The table lists the formation energy, mean nearest-neighbour distance, effective electron mass and effective hole mass of 13 crystals that contain magnesium, calculated with PBE in VASP 6.6.1.

\begin{tabular}{lrrrr}
\hline
crystal & formation energy (eV/atom) & mean nearest-neighbour distance (Å) & electron mass (mₑ) & hole mass (mₑ) \\
\hline
Li2MgC2O6 (R-3) & -1.9820 & 1.492 & 1.6 & 4.70 \\
MgHfZnSiO6 (R3) & -2.6175 & 1.891 & 0.4 & 1.46 \\
MgSiN2 (Pna2\_1) & -1.1862 & 1.836 & 0.3 & 1.45 \\
BaCaMg2O4 (P4/mmm) & -2.3988 & 2.203 & 0.3 & 0.95 \\
MgZn2CdO4 (P1) & -1.6203 & 2.016 & 0.2 & 0.65 \\
Mg2Zn2TeS3 (Pmm2) & -0.9503 & 2.449 & 0.2 & 0.59 \\
Mg5CdTe5Se (P31m) & -0.8545 & 2.733 & 0.2 & 0.49 \\
MgZn6CdO8 (Cm) & -1.5242 & 2.010 & 0.1 & 0.48 \\
MgGeC2N4 (C2/m) & -0.1852 & 1.502 & 0.4 & 0.39 \\
MgZn3Se4 (P3m1) & -0.8335 & 2.496 & 0.1 & 0.29 \\
Mg3Cd5Te8 (Amm2) & -0.6130 & 2.836 & 0.1 & 0.25 \\
MgZn2Cd2Te5 (R3m) & -0.5262 & 2.754 & 0.1 & 0.23 \\
MgCd6Te6Se (Cm) & -0.5365 & 2.801 & 0.1 & 0.18 \\
\hline
\end{tabular}

- Where the mean nearest-neighbour distance is larger, the effective electron mass is mostly smaller.
- Mg5CdTe5Se and MgZn6CdO8 go against this tendency. The mean nearest-neighbour distance of Mg5CdTe5Se is larger (2.733 Å against 2.010 Å), yet its effective electron mass is larger: 0.2 mₑ against 0.1 mₑ.
- The mean nearest-neighbour distance hardly differs between Li2MgC2O6 (1.492 Å) and MgGeC2N4 (1.502 Å), while the effective electron mass does: 1.6 mₑ against 0.4 mₑ.
- Mg3Cd5Te8 has the largest mean nearest-neighbour distance, 2.836 Å, while Li2MgC2O6 has the smallest, 1.492 Å.